For 9 crystals of space group P2/m we compute the bulk modulus, volume per atom and minimum optical phonon frequency with SevenNet-l3i5 in SevenNet. The table gives the values.

```
crystal	bulk modulus (GPa)	volume per atom (Å³)	min. optical phonon at Γ (cm⁻¹)
NbMoTe2Se2	16	26.5	-104.69
Co2NiRuSi8	162	13.5	14.83
MnFeB8	246	7.3	61.14
Sc2AlGa3N6	216	10.2	72.73
FeCoNi	159	11.3	74.97
HfRu2MoO8	197	11.7	78.40
Zr3Hf2Ti3N8	251	11.2	89.44
YAl2InN4	193	11.1	112.00
HfSiGe2O8	226	10.0	115.90
```

In most cases a larger volume per atom comes with a lower bulk modulus. A case that does not fit is the comparison of Zr3Hf2Ti3N8 (volume per atom 11.2 Å³, bulk modulus 251 GPa) with Sc2AlGa3N6 (volume per atom 10.2 Å³, bulk modulus 216 GPa), where the larger volume per atom is accompanied by a higher bulk modulus. Among the crystals, Zr3Hf2Ti3N8 reaches the highest bulk modulus with 251 GPa, while NbMoTe2Se2 shows the lowest bulk modulus with 16 GPa. In this table, a negative frequency stands for an imaginary one. An imaginary frequency shows that the structure is not stable in this form. Whether each crystal can be made lies outside what these calculations show, and some exist only on paper.